Here we look at 9 crystals of two elements. Their longitudinal speed of sound and elastic constant C12 were calculated with SevenNet-0 in SevenNet and are given in the table. The mean atomic mass simply follows from each formula and does not come from the calculations.

<table>
<tr><th>crystal</th><th>structure</th><th>longitudinal speed of sound (km/s)</th><th>mean atomic mass (u)</th><th>C12 (GPa)</th></tr>
<tr><td>Hf5Cd</td><td>P-62m</td><td>2.870</td><td>167.48</td><td>88.33</td></tr>
<tr><td>Ga2Au</td><td>antifluorite</td><td>2.849</td><td>112.14</td><td>59.92</td></tr>
<tr><td>ScIn3</td><td>Cu3Au type</td><td>3.199</td><td>97.35</td><td>57.00</td></tr>
<tr><td>NbMo3</td><td>P4/mmm</td><td>5.500</td><td>95.19</td><td>226.59</td></tr>
<tr><td>MoC</td><td>rock salt</td><td>6.886</td><td>53.98</td><td>295.48</td></tr>
<tr><td>NbC</td><td>WC type</td><td>7.332</td><td>52.46</td><td>123.55</td></tr>
<tr><td>MgSe</td><td>wurtzite</td><td>4.811</td><td>51.64</td><td>37.26</td></tr>
<tr><td>Co2P</td><td>antifluorite</td><td>6.222</td><td>49.61</td><td>162.79</td></tr>
<tr><td>BN</td><td>zinc blende</td><td>14.100</td><td>12.41</td><td>268.00</td></tr>
</table>

BN has the highest longitudinal speed of sound here, 14.100 km/s, while Ga2Au has the lowest longitudinal speed of sound, 2.849 km/s. Crystals with a higher longitudinal speed of sound mostly have a lower mean atomic mass. The tendency does not hold everywhere. Compare MoC and MgSe: the longitudinal speed of sound is 6.886 km/s for MoC and 4.811 km/s for MgSe, while the mean atomic mass is 53.98 u for MoC and 51.64 u for MgSe, so the mean atomic mass of MoC is higher. NbC and Co2P are another exception: NbC has the higher longitudinal speed of sound (7.332 km/s against 6.222 km/s), yet its mean atomic mass is higher, at 52.46 u compared with 49.61 u.